### Density of states near the Fermi level and lattice parameter c of crystals of the CdI2 type

This entry covers 10 crystals of the CdI2 type. Their density of states near the Fermi level and lattice parameter c were calculated with r2SCAN+rVV10, using VASP 6.6.1. Unlike the other columns, the mean atomic mass follows directly from the formula.

```
crystal,DOS within 0.2 eV of the Fermi level (states/eV per atom),c (Å),mean atomic mass (u)
RuSe2,1.22,5.312,86
CuRu2,1.07,6.406,89
CuBr2,1.01,5.989,74
PtRu2,1.00,6.674,132
VTe2,0.74,6.531,102
Se2C,0.56,6.111,57
IrTe2,0.56,5.448,149
TiTe2,0.43,6.611,101
ZrTe2,0.22,6.744,115
HfTe2,0.15,6.781,145
```

Sorting by lattice parameter c roughly sorts by density of states near the Fermi level in the opposite direction. The match is not exact. Compare CuRu2 with IrTe2. The lattice parameter c of CuRu2 is larger, at 6.406 Å versus 5.448 Å. Its density of states near the Fermi level, at 1.07 states/eV per atom versus 0.56 states/eV per atom, is higher all the same. Along TiTe2 0.43 states/eV per atom, ZrTe2 0.22 states/eV per atom, HfTe2 0.15 states/eV per atom, only one element changes, each time to the next one down its group. The density of states near the Fermi level drops with each step. The 3 crystals that contain ruthenium have a mean density of states near the Fermi level of 1.10 states/eV per atom. The others have a mean of 0.52 states/eV per atom. RuSe2 has the highest density of states near the Fermi level in the table, at 1.22 states/eV per atom. HfTe2 has the lowest, at 0.15 states/eV per atom.